**Calculated band gaps of crystals of space group R-3m that contain oxygen**

For 16 crystals of space group R-3m that contain oxygen, the band gaps were computed with PBE using GPAW, and the results are collected in the following table. The mean atomic mass in the table is not a calculated result but follows from the chemical formula.

| crystal | mean atomic mass (u) | band gap (eV) |
|---|---|---|
| CrAgO2 | 48 | 0.4 |
| Mg4CdO5 | 29 | 2.3 |
| LaTaO4 | 64 | 2.6 |
| Rb2Sn2O3 | 65 | 1.2 |
| HfSiO4 | 45 | 4.0 |
| CrPdO2 | 48 | 0.0 |
| TiSiO4 | 23 | 3.3 |
| KYO2 | 40 | 4.1 |
| HfTiO4 | 48 | 1.5 |
| RhAgO2 | 61 | 0.4 |
| CuAuO2 | 73 | 0.0 |
| ZrSiO4 | 31 | 3.9 |
| CoNiO2 | 37 | 0.0 |
| MgCuO2 | 30 | 0.0 |
| Mg3CdO4 | 31 | 2.2 |
| RbLaO2 | 64 | 3.5 |

In TiSiO4 3.3 eV, ZrSiO4 3.9 eV, HfSiO4 4.0 eV, where one element is exchanged for successive members of the same group, the band gap grows from each compound to the next. For the crystals listed here, the band gap and the mean atomic mass appear to be unrelated.